Values of mean nearest-neighbour distance and surface energy for films that contain aluminium

Each row of the table is one of 15 films that contain aluminium. The columns hold mean nearest-neighbour distance and surface energy, and these were computed in LAMMPS 22 Jul 2025 with EAM.

```
crystal          crystal structure    film  mean nearest-neighbour distance (Å)  surface energy (J/m²)
AlPb(100)                     C2/m  21.1 Å                                2.977                  0.497
Al6Co(100)                    C2/m   8.6 Å                                2.532                  0.715
Al6Cu(100)                    C2/m   5.6 Å                                2.609                  0.964
TiAl2(010)                    Cmmm  12.2 Å                                2.814                  1.089
Al4Ag(100)                    C2/m   8.2 Å                                2.737                  1.104
Al2Ni(10-10)                 P-3m1  12.0 Å                                2.431                  1.302
ZrAl(11-20)                WC type   6.1 Å                                2.948                  1.305
Al3Ni2(0001)                 P-3m1  14.6 Å                                2.431                  1.364
AlCu(11-20)                WC type   9.8 Å                                2.620                  1.449
AlCu3(010)                  P2_1/m   5.4 Å                                2.509                  1.497
AlFe2Co3(110)               P4/mmm   4.0 Å                                2.436                  1.682
AlNi(11-20)                   R-3m   8.2 Å                                2.468                  1.720
Al3CoNi2(10-10)              P-3m1  10.5 Å                                2.428                  2.575
AlCo(110)                CsCl type   5.9 Å                                2.393                  2.832
AlCoNi(11-20)                 P3m1   3.9 Å                                2.456                  2.897
```

Compare the columns for mean nearest-neighbour distance and surface energy. Where the mean nearest-neighbour distance is larger, the surface energy is mostly lower. The tendency does not hold everywhere. Take ZrAl(11-20) and Al6Co(100). The mean nearest-neighbour distance of ZrAl(11-20) is 2.948 Å and that of Al6Co(100) is 2.532 Å, so ZrAl(11-20) has the larger mean nearest-neighbour distance. Even so, the surface energy of ZrAl(11-20) is higher than that of Al6Co(100), 1.305 J/m² compared with 0.715 J/m².